Notes on minimum direct gaps in crystals of three elements

Table of minimum direct gaps, calculated with WC in GPAW, covering 12 crystals of three elements. All crystal structures had first been relaxed with r2SCAN. The mean atomic mass needs no calculation beyond the formula.

```
crystal	structure	mean atomic mass (u)	minimum direct gap (eV)
Mg3Hf2O7	Cmc2_1	45.16	4.49
AlSbO4	I-4	35.46	3.49
HfTiO4	Pc	48.39	2.92
Ta2ZnO6	P4_2/mnm	58.14	2.80
YTlS2	R-3m	89.35	2.35
HfGeO4	R-3m	52.52	1.93
Sr6GeO8	Fm-3m	48.42	1.92
HfSiO4	R-3m	45.10	1.64
CoAsS	P2_13	55.30	1.20
TiGeO4	Cmmm	30.75	1.19
Al2GaSb3	I-4m2	81.49	0.70
AlIn3N4	Pm	53.43	0.32
```

The minimum direct gap does not follow the mean atomic mass in any obvious way across these crystals.